Calculated minimum direct gap and volume per atom of crystals of four elements

For 18 crystals of four elements, we calculated the minimum direct gap and volume per atom with HSE06, using VASP. The results are collected in the table below. Keep in mind that a calculation like this cannot tell whether each of these crystals can be made, and some are known only on paper.

| crystal | minimum direct gap (eV) | volume per atom (Å³) |
|---|---|---|
| CdAg2SnTe4 (I-42m) | 0.614 | 34.08 |
| HgPb5Se2S4 (P-6m2) | 1.750 | 32.62 |
| NaInCd2Se4 (I-42m) | 1.886 | 29.86 |
| GaAg2BiS4 (I-42m) | 1.902 | 24.82 |
| AlAgSeS (I2_12_12_1) | 2.748 | 22.97 |
| GaCd2CuS4 (I-42m) | 1.923 | 22.17 |
| Mg2ScCuS4 (I-42m) | 3.460 | 22.01 |
| Mg4ZnHgAs4 (P3m1) | 0.823 | 20.88 |
| SrGaSiH (P3m1) | 1.756 | 18.78 |
| LaInAu2O4 (C2/m) | 2.570 | 17.11 |
| LaGaAu2O4 (C2/m) | 2.188 | 15.64 |
| LaMgNO (P4/mmm) | 1.644 | 15.21 |
| Ba2HfTiO6 (P4mm) | 4.114 | 13.62 |
| SrGeTeO6 (P312) | 5.416 | 13.48 |
| La2MgHfO6 (R-3) | 6.453 | 12.95 |
| La2AlGaO6 (R-3) | 6.005 | 11.30 |
| ScAlIn2N4 (Cmmm) | 2.224 | 11.25 |
| Mg2TiGeO6 (C2/m) | 4.096 | 9.37 |

As a rule, the minimum direct gap tends to be smaller where the volume per atom is larger. Against the tendency, the minimum direct gap of AlAgSeS is larger than that of LaMgNO (2.748 eV against 1.644 eV), even though AlAgSeS has the larger volume per atom (22.97 Å³ against 15.21 Å³). The volume per atom barely separates La2AlGaO6 and ScAlIn2N4, at 11.30 Å³ and 11.25 Å³. The minimum direct gap does: 6.005 eV against 2.224 eV. CdAg2SnTe4 has the largest volume per atom in the table, 34.08 Å³, and Mg2TiGeO6 the smallest, 9.37 Å³.